For 12 crystals that contain tantalum, the density and formation energy were calculated with PBE+D3(BJ), using VASP. The results are given in the table below. The mean atomic mass is taken from the formula of each crystal and was not calculated.

| crystal | structure | density (g/cm³) | formation energy (eV/atom) | mean atomic mass (u) |
|---|---|---|---|---|
| TaSbCl8 | Cmmm | 3.59 | −1.0750 | 58.63 |
| YTaBr5Cl3 | P1 | 4.13 | −1.5896 | 77.57 |
| TaNb3S8 | R3m | 5.34 | −1.1670 | 59.68 |
| TaNbSb2C4 | P3m1 | 6.66 | 0.7025 | 70.68 |
| Ta2Mo2Se3S5 | Pm | 6.92 | −0.9403 | 79.25 |
| TaW2MoS8 | Pmm2 | 7.06 | −1.0108 | 75.09 |
| TaFeP2I2 | P-6m2 | 7.48 | −0.1371 | 92.09 |
| TaSbAs2F2 | P-6m2 | 7.73 | −0.7746 | 81.76 |
| TaW3Se2S6 | Imm2 | 8.19 | −0.9039 | 90.23 |
| TaW2SnSe8 | Pmm2 | 8.26 | −0.3914 | 108.26 |
| TaTeS | R3m | 8.59 | −0.7249 | 113.54 |
| Ta4Se7O | P3m1 | 8.98 | −0.9342 | 107.72 |

The mean atomic mass and the density mostly move in the same direction. A crystal with a higher mean atomic mass usually also has a higher density. Compare YTaBr5Cl3 and TaNbSb2C4: the mean atomic mass is higher for YTaBr5Cl3 (77.57 u as opposed to 70.68 u), yet the density of YTaBr5Cl3 is lower, at 4.13 g/cm³ against 6.66 g/cm³. The lower density of YTaBr5Cl3 comes from the space its atoms occupy. Its volume per atom is 31.19 Å³, compared with 17.61 Å³ for TaNbSb2C4, and this outweighs the heavier atoms of YTaBr5Cl3, because density is mean atomic mass divided by volume per atom. Of the crystals in the table, 4 contain selenium. Their mean density is 8.09 g/cm³, while the remaining crystals average 6.32 g/cm³.